## Calculated lattice parameter a, band gap and density of crystals of space group P4/mmm that contain iodine

VASP 6.6.1 calculations with LDA give the lattice parameter a, band gap and density listed here for 6 crystals of space group P4/mmm that contain iodine. Unlike the other columns, mean atomic mass needs no calculation beyond the formula.

```
crystal,a (Å),band gap (eV),mean atomic mass (u),density (g/cm³)
Tl2IBr,4.670,1.093,153.9,7.1
CsPbI2Br,6.183,0.969,134.8,5.1
RbNaPb2I6,6.154,0.983,128.4,4.6
CsPbIBr2,5.788,0.999,125.4,5.0
CsSnI2Br,6.079,0.000,117.1,4.7
Mg2SnPI3,5.875,0.000,82.7,4.8
```

Mean band gap: 0.984 eV for the 3 crystals that contain lead, 0.364 eV for the rest. A higher mean atomic mass is mostly found in crystals whose band gap is larger. Compare CsPbIBr2 and CsPbI2Br: the band gap is larger for CsPbIBr2 (0.999 eV, against 0.969 eV), but the mean atomic mass is lower (125.4 u, against 134.8 u). Whether each of these crystals can be made is beyond what these calculations show. Some are known only on paper.